Comparing crystals of space group I4/mmm by formation energy and volume per atom

The table brings together 7 crystals of space group I4/mmm and their formation energy and volume per atom, every figure the result of a calculation with SevenNet-l3i5, run in SevenNet.

| crystal | formation energy (eV/atom) | volume per atom (Å³) |
|---|---|---|
| La2AuO4 | -2.470 | 15.7 |
| KCuO | -1.009 | 20.3 |
| BaRh2As2 | -0.842 | 22.0 |
| Ba3Zr2Te7 | -1.246 | 37.3 |
| NaCuO | -1.012 | 15.5 |
| RbCuO | -0.966 | 22.6 |
| Zn2Cd3S5 | -0.470 | 19.3 |

For volume per atom, Ba3Zr2Te7 sits at the upper end of the table with 37.3 Å³ and NaCuO at the lower end with 15.5 Å³. As far as this table goes, the formation energy and the volume per atom seem to be unrelated.

The series NaCuO 15.5 Å³, KCuO 20.3 Å³, RbCuO 22.6 Å³ shows the volume per atom increasing steadily as one element is swapped for the next one down its group. Averaged over the 4 crystals that contain oxygen, the volume per atom is 18.5 Å³. For the others, it is 26.2 Å³.